This table covers 13 crystals of space group F-43m. For each, it gives the density of states near the Fermi level, degree of spin polarisation near the Fermi level and maximum atomic spin moment, calculated with PBE in GPAW.

<table>
<tr><th>crystal</th><th>DOS within 0.2 eV of the Fermi level (states/eV per atom)</th><th>degree of spin polarisation (%)</th><th>max. spin moment of an atom (μB)</th></tr>
<tr><td>VFeCoSi</td><td>0.50</td><td>83</td><td>1.093</td></tr>
<tr><td>BaSrMgReO6</td><td>0.39</td><td>80</td><td>0.709</td></tr>
<tr><td>AlCoCuRu</td><td>1.19</td><td>49</td><td>1.113</td></tr>
<tr><td>BaSrCrBiSe6</td><td>0.88</td><td>46</td><td>2.432</td></tr>
<tr><td>SrCrPbBiSe6</td><td>0.83</td><td>44</td><td>2.431</td></tr>
<tr><td>ZrNbFe4</td><td>1.13</td><td>31</td><td>1.704</td></tr>
<tr><td>SrCrCdBiSe6</td><td>0.95</td><td>31</td><td>2.357</td></tr>
<tr><td>HfNbFe4</td><td>1.10</td><td>29</td><td>1.718</td></tr>
<tr><td>ZrNi5</td><td>1.16</td><td>25</td><td>0.303</td></tr>
<tr><td>TiNbFe4</td><td>1.30</td><td>22</td><td>1.622</td></tr>
<tr><td>TaCo4W</td><td>1.62</td><td>17</td><td>0.318</td></tr>
<tr><td>AlNiRhRu</td><td>1.00</td><td>17</td><td>0.766</td></tr>
<tr><td>TiNi4W</td><td>1.29</td><td>7</td><td>0.440</td></tr>
</table>

In most cases, a higher density of states near the Fermi level goes with a lower degree of spin polarisation near the Fermi level. Compare AlCoCuRu with AlNiRhRu. The density of states near the Fermi level of AlCoCuRu is higher, at 1.19 states/eV per atom against 1.00 states/eV per atom. But its degree of spin polarisation near the Fermi level is higher, at 49 % against 17 %.